**The minimum direct gap, electron affinity and ionisation energy of films that contain tellurium**

Below are the minimum direct gap, electron affinity and ionisation energy of 6 films that contain tellurium. None of these numbers comes from experiment. They were all calculated in GPAW 26.7.0 at the PW91 level. The structures used here were not relaxed with the same method. They had been relaxed with r2SCAN first.

| crystal | crystal structure | film | minimum direct gap (eV) | electron affinity (eV) | ionisation energy (eV) |
|---|---|---|---|---|---|
| Tl2CdGeTe4(100) | I-42m | 4.2 Å | 0.807 | 4.3 | 4.943 |
| ZrGeTe4(110) | Cmc2_1 | 11.6 Å | 0.491 | 4.1 | 4.580 |
| BaTeS2(100) | P-42_1m | 14.4 Å | 1.232 | 4.1 | 5.297 |
| GeSn2Te2Se(11-20) | P3m1 | 8.5 Å | 0.927 | 4.0 | 4.800 |
| ZnBeHgTe3(010) | Cm | 6.4 Å | 1.587 | 3.7 | 5.270 |
| Mg2TeSe(11-20) | – | 8 Å, Te at the surface | 2.707 | 3.5 | 6.150 |

- A rough rule holds in this set. A higher ionisation energy tends to come with a larger minimum direct gap. Treat it as a tendency only.
- The trend does not hold for every pair. Compare Tl2CdGeTe4(100) with GeSn2Te2Se(11-20). The ionisation energy of Tl2CdGeTe4(100) is 4.943 eV, that of GeSn2Te2Se(11-20) is 4.800 eV. But the minimum direct gap of Tl2CdGeTe4(100) is smaller, at 0.807 eV against 0.927 eV.
- The mean minimum direct gap is 0.742 eV for the 3 crystals that contain germanium. It is 1.842 eV for the others in the table.